For 14 crystals with the Heusler structure that contain bismuth, the density, lattice parameter a and formation energy were computed with PBEsol in GPAW. The table shows them. The mean atomic mass column comes from the formula, not from the calculations.

| crystal | density (g/cm³) | a (Å) | formation energy (eV/atom) | mean atomic mass (u) |
|---|---|---|---|---|
| CuHg2Bi | 12.7 | 7.070 | 0.327 | 168.4 |
| NiCu2Bi | 11.0 | 6.201 | 0.294 | 98.7 |
| Ni2AuBi | 14.0 | 6.278 | 0.100 | 130.8 |
| LiIn2Bi | 7.1 | 7.464 | −0.097 | 111.4 |
| LiAg2Bi | 9.1 | 6.804 | −0.130 | 107.9 |
| LiTl2Bi | 9.5 | 7.585 | −0.144 | 156.2 |
| LiHg2Bi | 10.8 | 7.250 | −0.170 | 154.3 |
| NaHg2Bi | 10.3 | 7.411 | −0.181 | 158.3 |
| ZnPd2Bi | 11.8 | 6.501 | −0.257 | 121.8 |
| Li2AgBi | 7.6 | 6.622 | −0.351 | 82.7 |
| CsNa2Bi | 4.8 | 8.130 | −0.366 | 97.0 |
| KNa2Bi | 4.1 | 7.833 | −0.408 | 73.5 |
| LiPd2Bi | 10.6 | 6.454 | −0.432 | 107.2 |
| Ca2AuBi | 7.7 | 7.493 | −0.842 | 121.5 |

On the whole, the lattice parameter a is smaller where the density is higher. An exception is CuHg2Bi: its density is higher than that of LiPd2Bi (12.7 g/cm³ against 10.6 g/cm³), yet its lattice parameter a is larger (7.070 Å against 6.454 Å). Likewise, the density of NaHg2Bi is higher than that of Li2AgBi (10.3 g/cm³ and 7.6 g/cm³), yet its lattice parameter a is larger, with 7.411 Å for NaHg2Bi and 6.622 Å for Li2AgBi. CsNa2Bi has the largest lattice parameter a in the table (8.130 Å). The smallest lattice parameter a belongs to NiCu2Bi (6.201 Å).